Crystals that contain indium: computed elastic constant C12 and minimum optical phonon frequency

Listed here are the elastic constant C12 and minimum optical phonon frequency of 10 crystals that contain indium. All values were obtained from MACE-MPA-0 calculations run in MACE.

| crystal | C12 (GPa) | min. optical phonon at Γ (cm⁻¹) |
|---|---|---|
| Ga3In2Sb5 (R3m) | 30 | 29 |
| Ga2InSb3 (R3) | 35 | 44 |
| In8AsP7 (R3) | 36 | 54 |
| In4Ag3 (I4/mmm) | 39 | 15 |
| Mg2InAgS4 (I-42m) | 49 | 57 |
| Al2In3As2P3 (R3m) | 52 | 36 |
| AlInP2 (R3m) | 60 | 88 |
| ScInN2 (P-3m1) | 101 | 71 |
| InCu2Ag (F-43m) | 104 | 103 |
| Hf3InN4 (Pm-3m) | 174 | 87 |

Of all entries, InCu2Ag has the highest minimum optical phonon frequency, at 103 cm⁻¹, while In4Ag3 has the lowest minimum optical phonon frequency, at 15 cm⁻¹. Elastic constant C12 and minimum optical phonon frequency follow each other loosely: the crystals with a higher elastic constant C12 are mostly those with a higher minimum optical phonon frequency. An exception is found for In4Ag3 and Ga2InSb3: In4Ag3 has the higher elastic constant C12 of the two (39 GPa against 35 GPa), yet its minimum optical phonon frequency is lower (15 cm⁻¹ against 44 cm⁻¹).